**Tabulated estimated Vickers hardness, Poisson's ratio, maximum zone-centre phonon frequency without LO shift and minimum optical phonon frequency for crystals that contain aluminium**

The table below lists the estimated Vickers hardness, Poisson's ratio, maximum zone-centre phonon frequency without LO shift and minimum optical phonon frequency of 12 crystals that contain aluminium. All values were calculated with PET-OMat-S using UPET.

| crystal | structure | estimated Vickers hardness (GPa) | Poisson's ratio | max. phonon at Γ, no LO shift (cm⁻¹) | min. optical phonon at Γ (cm⁻¹) |
|---|---|---|---|---|---|
| AlIn4As3P2 | R3m | 4.41 | 0.272 | 354 | 33.9 |
| AlIn2As2P | Imm2 | 4.61 | 0.273 | 365 | 52.4 |
| AlGa2In2As5 | Cm | 4.83 | 0.258 | 336 | 46.7 |
| AlGaSbAs | Pmm2 | 4.97 | 0.244 | 330 | 68.5 |
| Al3SbAsP | Imm2 | 5.35 | 0.266 | 392 | 71.2 |
| Al4SbAs3 | Amm2 | 5.36 | 0.257 | 364 | 51.9 |
| AlGa5As5P | Pm | 6.06 | 0.239 | 391 | 53.8 |
| AlIn5P2N4 | Cm | 6.56 | 0.299 | 635 | 51.4 |
| Al4GaIn7N12 | P3m1 | 10.60 | 0.285 | 715 | 76.2 |
| Al3Ga3In2N8 | Pm | 13.88 | 0.258 | 748 | 86.1 |
| Al5Ga2N7 | R3m | 17.88 | 0.235 | 800 | 82.6 |
| Al4GaN5 | R3m | 18.21 | 0.234 | 820 | 111.9 |

In general, a higher maximum zone-centre phonon frequency without LO shift is accompanied by a higher estimated Vickers hardness, although the relation is not strict. An exception is provided by AlIn4As3P2 and AlGaSbAs. The maximum zone-centre phonon frequency without LO shift is higher for AlIn4As3P2, at 354 cm⁻¹ compared with 330 cm⁻¹, yet the estimated Vickers hardness of AlIn4As3P2 is lower, at 4.41 GPa compared with 4.97 GPa.